This screening covered 10 point defects in crystals that contain cadmium. Their change in volume per atom, substitution energy and distance to the site's neighbours were computed with MACE-MPA-0 in MACE and are collected in the table.

```
crystal     crystal structure                      defect  change in volume (%)  substitution energy (eV)  mean distance to neighbours (Å)
MgZn3Cd2O6               P3m1  Al-doped, cell of 36 atoms                 -0.88                     -3.58                           1.8247
ZnCd3O4                 P-43m  Mg-doped, cell of 32 atoms                 -0.07                     -2.42                           2.0008
CdHgS2                    R3m  Al-doped, cell of 28 atoms                 -1.86                     -2.04                           2.3007
CaCdGeP2               P6_3mc  Al-doped, cell of 30 atoms                 -1.83                     -1.23                           2.4316
Cd3As2               P4_2/nmc   S-doped, cell of 40 atoms                 -0.49                     -0.68                           2.8544
BeCdSn2As4              I-42m  Mg-doped, cell of 40 atoms                  2.44                     -0.35                           2.5898
CdSnSb2                   R3m  In-doped, cell of 28 atoms                  0.71                     -0.07                           2.8509
CdSnAs2                  R-3m  In-doped, cell of 28 atoms                 -0.05                      0.09                           2.8697
ZnCd4Te4Se              I-4m2  In-doped, cell of 50 atoms                  0.13                      0.60                           2.8609
Cd4TeSe3               P4/mmm  Bi-doped, cell of 32 atoms                  0.13                      0.91                           2.9962
```

On the whole, the higher the substitution energy, the larger the distance to the site's neighbours. The rule does not hold for every pair. Although Mg-doped BeCdSn2As4 has the higher substitution energy (-0.35 eV, compared with -0.68 eV for S-doped Cd3As2), its distance to the site's neighbours of 2.5898 Å is smaller than the 2.8544 Å of S-doped Cd3As2. Among the crystals that contain zinc, 3 in number, the mean substitution energy is -1.80 eV, against -0.48 eV among the others.

All defects considered here are neutral. Their energies refer to exchanging atoms with the pure elements.